Calculated substitution energy, density of states near the Fermi level and distance to the site's neighbours of germanium-doped crystals

The table below lists the substitution energy, density of states near the Fermi level and distance to the site's neighbours of 15 germanium-doped crystals, all calculated with r2SCAN in the unnamed code.

| crystal | crystal structure | defect | substitution energy (eV) | DOS within 0.4 eV of the Fermi level (states/eV per atom) | mean distance to neighbours (Å) |
|---|---|---|---|---|---|
| Si5C | I-4m2 | Ge-doped, cell of 54 atoms | 0.2 | 0.06 | 2.32 |
| Co4NiSi10 | R-3m | Ge-doped, cell of 45 atoms | 0.7 | 0.26 | 2.34 |
| NbN | WC type | Ge-doped, cell of 36 atoms | 5.1 | 0.23 | 2.36 |
| Ta2GaC | P6_3/mmc | Ge-doped, cell of 32 atoms | 5.0 | 0.38 | 2.39 |
| TiAlCo2 | Heusler | Ge-doped, cell of 32 atoms | 0.3 | 0.33 | 2.51 |
| Al4CuPt | R-3m | Ge-doped, cell of 24 atoms | 0.7 | 0.32 | 2.52 |
| AlRu | CsCl type | Ge-doped, cell of 32 atoms | 0.5 | 0.67 | 2.55 |
| AlAs | NiAs type | Ge-doped, cell of 72 atoms | 1.3 | 0.21 | 2.64 |
| HfTiSi2 | Pmn2_1 | Ge-doped, cell of 32 atoms | 0.4 | 0.32 | 2.66 |
| TiV3Al2C2 | P3m1 | Ge-doped, cell of 32 atoms | 0.2 | 0.51 | 2.81 |
| TiAl | P4/mmm | Ge-doped, cell of 32 atoms | −0.3 | 0.78 | 2.82 |
| TiNbAl6 | C2/m | Ge-doped, cell of 24 atoms | 0.2 | 0.26 | 2.82 |
| TiTaAl2 | P2/m | Ge-doped, cell of 36 atoms | −0.1 | 0.78 | 2.87 |
| Nb2GaC | P6_3/mmc | Ge-doped, cell of 32 atoms | 0.1 | 0.40 | 2.97 |
| La5Sb3 | P6_3/mcm | Ge-doped, cell of 32 atoms | 1.1 | 0.95 | 3.48 |

In most cases, a crystal whose distance to the site's neighbours is larger also has a higher density of states near the Fermi level. Compare Ge-doped TiNbAl6 with Ge-doped Ta2GaC. Although Ge-doped TiNbAl6 has the larger distance to the site's neighbours of the two (2.82 Å and 2.39 Å), its density of states near the Fermi level of 0.26 states/eV per atom is lower than the 0.38 states/eV per atom of Ge-doped Ta2GaC. Comparing Ge-doped AlAs with Ge-doped TiAlCo2 gives another counter-example. Of the two, Ge-doped AlAs has the larger distance to the site's neighbours, 2.64 Å rather than 2.51 Å, and yet the density of states near the Fermi level of Ge-doped AlAs, 0.21 states/eV per atom, is lower than the 0.33 states/eV per atom found for Ge-doped TiAlCo2. Averaged over the 3 crystals that contain silicon, the density of states near the Fermi level is 0.21 states/eV per atom, compared with 0.48 states/eV per atom for the remaining crystals. The highest density of states near the Fermi level in this table is that of Ge-doped La5Sb3, 0.95 states/eV per atom, while the lowest is that of Ge-doped Si5C, 0.06 states/eV per atom. Each defect is neutral, and its energy is given for atoms exchanged with the pure elements.